Band gap and formation energy of crystals that contain lead

The band gap and formation energy listed here for 12 crystals that contain lead are calculated values. We obtained them with PBEsol in ABINIT.

\begin{tabular}{lrrr}
\hline
crystal & structure & band gap (eV) & formation energy (eV/atom) \\
\hline
SrW2PbO8 & I-4 & 3.5 & -2.3383 \\
CsPbF3 & cubic perovskite & 2.6 & -2.5248 \\
ZrAl2PbO6 & P4/mmm & 1.8 & -2.5963 \\
Ba2TiPbO6 & Fm-3m & 1.5 & -2.4702 \\
SnPbO3 & P4mm & 1.1 & -1.4101 \\
TiPbSO2 & P4mm & 0.9 & -1.9041 \\
MgPbSe2 & R-3m & 0.7 & -0.8634 \\
Ge3Sn5Pb4 & P3m1 & 0.0 & 0.2303 \\
Ge2Pb3C & P3m1 & 0.0 & 0.8215 \\
SnPb6S7 & R-3 & 0.0 & -0.5410 \\
K2PbClF6 & Fm-3m & 0.0 & -1.8894 \\
Si2SnPbC2 & P3m1 & 0.0 & 0.0641 \\
\hline
\end{tabular}

The band gap and the formation energy mostly move in opposite directions: a larger band gap usually comes with a lower formation energy. Compare SrW2PbO8 with ZrAl2PbO6. Although SrW2PbO8 has the larger band gap (3.5 eV, against 1.8 eV), its formation energy of -2.3383 eV/atom is higher than the -2.5963 eV/atom of ZrAl2PbO6. The same happens for MgPbSe2 and K2PbClF6. Although MgPbSe2 has a larger band gap (0.7 eV, against 0.0 eV for K2PbClF6), its formation energy is higher, at -0.8634 eV/atom compared with -1.8894 eV/atom. If you separate the 5 crystals that contain oxygen from the others, their mean formation energy is -2.1438 eV/atom, against -0.6718 eV/atom for the remainder.